**Results for crystals that contain oxygen: band gaps**

Using GPAW at the PBEsol level, I obtained the band gaps of 9 crystals that contain oxygen, as listed below. The geometries come from a prior relaxation with PBE. The column of mean atomic mass needs no calculation, since the formula determines it.

| crystal | structure | band gap (eV) | mean atomic mass (u) |
|---|---|---|---|
| MnCdPb2O4 | P4/mmm | 0.00 | 80.72 |
| K2HgO2 | I4/mmm | 2.06 | 62.16 |
| Ba2TiNbO6 | P4/mmm | 0.00 | 51.14 |
| Sr2LaNbO6 | P4/mmm | 0.00 | 50.30 |
| TaSi2BiO8 | I-4m2 | 1.62 | 47.84 |
| TiSn3O8 | Immm | 1.62 | 44.33 |
| NaScSn2O6 | I-42m | 1.50 | 40.14 |
| SnSiO4 | F222 | 2.47 | 35.13 |
| Y2Ti2O7 | Fd-3m | 2.78 | 35.05 |

In most cases, the crystal with the larger band gap has the lower mean atomic mass. Not every pair follows this. For K2HgO2 the band gap is 2.06 eV and for NaScSn2O6 it is 1.50 eV, so K2HgO2 has the larger band gap, yet the mean atomic mass of K2HgO2, 62.16 u, is higher than that of NaScSn2O6, 40.14 u.